## Band gap and maximum zone-centre phonon frequency without LO shift of crystals that contain rubidium

The table lists the band gap and maximum zone-centre phonon frequency without LO shift of 10 crystals that contain rubidium, calculated with rev-vdW-DF2 in CP2K. The mean atomic mass is not a result of the calculations. It follows directly from the chemical formula.

| crystal | structure | band gap (eV) | mean atomic mass (u) | max. phonon at Γ, no LO shift (cm⁻¹) |
|---|---|---|---|---|
| RbLuO2 | R-3m | 0.261 | 73 | 500.71 |
| CsRbTlSbCl6 | F-43m | 1.347 | 76 | 258.05 |
| CsRbTlBiCl6 | F-43m | 1.872 | 84 | 262.29 |
| RbLiSe | P4/nmm | 2.186 | 57 | 369.81 |
| Rb2Sr2I3Cl3 | Pmmm | 3.340 | 83 | 262.84 |
| Cs3RbI4 | Im-3m | 3.454 | 124 | 77.74 |
| CsRbYTlCl6 | F-43m | 3.955 | 72 | 289.23 |
| Cs3RbBr4 | Im-3m | 4.128 | 100 | 96.65 |
| Rb2Ca2BrCl5 | Cmmm | 4.532 | 51 | 284.16 |
| Cs3RbCl4 | Im-3m | 4.875 | 78 | 133.25 |

Crystals with a higher mean atomic mass mostly have a lower maximum zone-centre phonon frequency without LO shift. RbLuO2 has a higher mean atomic mass than Rb2Ca2BrCl5 (73 u against 51 u), but its maximum zone-centre phonon frequency without LO shift is higher (500.71 cm⁻¹ against 284.16 cm⁻¹). The same kind of exception occurs for CsRbTlBiCl6 and Cs3RbCl4. Although CsRbTlBiCl6 has the higher mean atomic mass of the two (84 u against 78 u), its maximum zone-centre phonon frequency without LO shift is higher: 262.29 cm⁻¹ against 133.25 cm⁻¹. Although RbLuO2 and CsRbYTlCl6 are close in mean atomic mass, at 73 u and 72 u, their maximum zone-centre phonon frequency without LO shift values of 500.71 cm⁻¹ and 289.23 cm⁻¹ are clearly different. Not all of these crystals are necessarily possible to make, and this is not shown by calculations of this kind. Some exist only on paper.